# Computed change in volume per atom and distance to the site's neighbours for chlorine-doped crystals

We report here the change in volume per atom and distance to the site's neighbours of 11 chlorine-doped crystals, as calculated at the MACE-MPA-0+D3(BJ) level in MACE 0.3.16.

```
crystal   crystal structure                      defect  change in volume (%)  mean distance to neighbours (Å)
Bi2Te3                 R-3m  Cl-doped, cell of 35 atoms                 0.038                             3.03
LaYTa2O8                 P2  Cl-doped, cell of 24 atoms                 3.291                             2.37
LaBr3                P6_3/m  Cl-doped, cell of 24 atoms                -0.741                             3.40
Be4TeO7               F-43m  Cl-doped, cell of 48 atoms                 3.217                             1.96
MgCdSe2               I-42d  Cl-doped, cell of 32 atoms                -0.281                             2.76
Rb2MoO4                C2/m  Cl-doped, cell of 28 atoms                 4.372                             2.38
WMoSe4                P-3m1  Cl-doped, cell of 36 atoms                 0.111                             2.53
HgSe                 P3_221  Cl-doped, cell of 24 atoms                 0.347                             2.75
WMoSe2S2              P-6m2  Cl-doped, cell of 24 atoms                 1.530                             2.53
CsRbIBr              P4/mmm  Cl-doped, cell of 32 atoms                -0.549                             3.56
MgSe            zinc blende  Cl-doped, cell of 54 atoms                -0.660                             2.74
```

At 3.56 Å, the distance to the site's neighbours of Cl-doped CsRbIBr is the largest in the set. The smallest value, 1.96 Å, belongs to Cl-doped Be4TeO7. In general, the change in volume per atom tends to be smaller where the distance to the site's neighbours is larger.

The comparison of Cl-doped Bi2Te3 with Cl-doped MgSe runs counter to this trend. Although Cl-doped Bi2Te3 has the larger distance to the site's neighbours of the two (3.03 Å against 2.74 Å), its change in volume per atom is larger (0.038 % against -0.660 %). Of the crystals in the table, 3 contain oxygen. Their mean distance to the site's neighbours is 2.24 Å, whereas the remaining crystals average 2.91 Å.